The table listed the band gap, maximum zone-centre phonon frequency without LO shift, formation energy and minimum optical phonon frequency of 7 crystals that contain cadmium, calculated with PBE+D3(BJ) in the unnamed plane-wave code.

| crystal | band gap (eV) | max. phonon at Γ, no LO shift (cm⁻¹) | formation energy (eV/atom) | min. optical phonon at Γ (cm⁻¹) |
|---|---|---|---|---|
| CdSnO2 (P4mm) | 0.6 | 464.39 | −1.0125 | 111.16 |
| MgCdPI (P3m1) | 0.5 | 399.24 | −0.4864 | 32.95 |
| Cd2AsBr (R3m) | 0.0 | 207.56 | −0.3198 | 28.42 |
| Cd2AsI (R3m) | 0.0 | 207.44 | −0.2806 | 28.52 |
| CaCdI4 (P2/m) | 2.3 | 202.58 | −1.4043 | 41.55 |
| CdCl2 (fluorite) | 1.6 | 198.82 | −1.0105 | 91.60 |
| Cd2AsCl (R3m) | 0.0 | 196.41 | −0.3412 | 27.13 |

- The formation energy was almost equal for CdSnO2 (−1.0125 eV/atom) and CdCl2 (−1.0105 eV/atom), whereas the band gap was distinctly different (0.6 eV and 1.6 eV).
- The table showed a tendency for crystals of higher formation energy to have a smaller band gap.
- An exception was CdCl2: its formation energy of −1.0105 eV/atom was higher than the −1.0125 eV/atom of CdSnO2, yet its band gap, 1.6 eV, was larger than that of CdSnO2, 0.6 eV.